## Crystals that contain cobalt: density of states near the Fermi level and net spin moment per atom

Using VASP with r2SCAN, we obtained the density of states near the Fermi level and net spin moment per atom of 8 crystals that contain cobalt, listed in the table below.

| crystal | DOS within 0.2 eV of the Fermi level (states/eV per atom) | net moment per atom (μB) |
|---|---|---|
| Co2NiSn (F-43m) | 1.325 | 0.906 |
| Fe3Co2Ni (P-3m1) | 1.136 | 2.244 |
| Co2Rh (CdI2 type) | 1.046 | 1.506 |
| Co2NiIr (P4/mmm) | 0.907 | 1.381 |
| LaFeCo (Imma) | 0.803 | 1.006 |
| Fe2Co2Pt (R3m) | 0.798 | 1.989 |
| MnCoAuGe (F-43m) | 0.362 | 1.551 |
| MnCo2Ge (Heusler) | 0.313 | 1.256 |

We find no clear link between the density of states near the Fermi level and the net spin moment per atom for this set of crystals. The net spin moment per atom spans from 0.906 μB for Co2NiSn to 2.244 μB for Fe3Co2Ni.